This table covers 7 films with (001) faces. Their density of states near the Fermi level and work function were calculated with PBEsol+SOC using GPAW 26.7.0. Structural relaxation preceded these calculations and was done with PBEsol.

| crystal | crystal structure | film | DOS within 0.2 eV of the Fermi level (states/eV per atom) | work function (eV) |
|---|---|---|---|---|
| YS(001) | – | 11 Å, Y at the surface | 0.51 | 2.456 |
| Au2Pt4Mo3(001) | – | 12 Å, Au at the surface | 0.75 | 5.273 |
| Pt4Ru(001) | – | 14 Å, Pt at the surface | 1.25 | 4.933 |
| Pt2Mo(001) | – | 12 Å, Pt at the surface | 0.83 | 5.484 |
| AuPt3Ru(001) | – | 14 Å, Au at the surface | 1.22 | 4.794 |
| LuYS2(001) | – | 11 Å, Lu at the surface | 0.53 | 2.540 |
| Re2SiGe(001) | P2_1 | 9.7 Å | 0.69 | 4.704 |

The work function ranges from 2.456 eV for YS(001) to 5.484 eV for Pt2Mo(001). In most cases, a crystal whose density of states near the Fermi level is higher also has a larger work function. Pt4Ru(001) runs against this tendency: its density of states near the Fermi level of 1.25 states/eV per atom is higher than that of Pt2Mo(001) (0.83 states/eV per atom), yet its work function, 4.933 eV, is smaller than the 5.484 eV of Pt2Mo(001). A mean work function of 5.121 eV holds for the 4 crystals that contain platinum. For the remaining crystals it is 3.233 eV.